### Lattice thermal conductivity at 300 K, minimum optical phonon frequency and formation energy calculated for crystals that contain nitrogen

The following table reports calculated lattice thermal conductivity at 300 K, minimum optical phonon frequency and formation energy for 11 crystals that contain nitrogen, obtained with PET-OMat-S in UPET. The column for the mean atomic mass contains values derived from the chemical formulae, not from the calculations.

| crystal | mean atomic mass (u) | lattice thermal conductivity at 300 K (W/(m K)) | min. optical phonon at Γ (cm⁻¹) | formation energy (eV/atom) |
|---|---|---|---|---|
| Sc2AlIn2N5 (C2/m) | 42 | 4 | 105.24 | -0.84 |
| YScAlN3 (P3m1) | 34 | 6 | 139.06 | -1.52 |
| ScAl2GaN4 (R3m) | 28 | 9 | 119.63 | -1.07 |
| ScIn2N3 (Immm) | 53 | 9 | 125.78 | -0.44 |
| Li2CN2 (I4/mmm) | 11 | 14 | 285.35 | -0.77 |
| ScAlGa2N4 (P-42m) | 33 | 55 | 180.36 | -0.96 |
| Al2GaBN4 (I-4) | 24 | 56 | 274.56 | -1.00 |
| AlGa2BN4 (P-42m) | 29 | 69 | 192.43 | -0.73 |
| GaBPN (P3m1) | 31 | 104 | 153.77 | -0.42 |
| GaAlN2 (Pmc2_1) | 31 | 112 | 142.34 | -0.99 |
| B3PN2 (I-4m2) | 15 | 152 | 315.82 | -0.53 |

For the majority of entries, a crystal whose lattice thermal conductivity at 300 K is higher than that of another also has a higher minimum optical phonon frequency. For GaAlN2 and Li2CN2 the trend is reversed: GaAlN2 has the higher lattice thermal conductivity at 300 K of the two (112 W/(m K) against 14 W/(m K)), while its minimum optical phonon frequency is lower (142.34 cm⁻¹ against 285.35 cm⁻¹). Although the lattice thermal conductivity at 300 K is almost identical for ScAlGa2N4 (55 W/(m K)) and Al2GaBN4 (56 W/(m K)), the minimum optical phonon frequency differs markedly, at 180.36 cm⁻¹ and 274.56 cm⁻¹, respectively.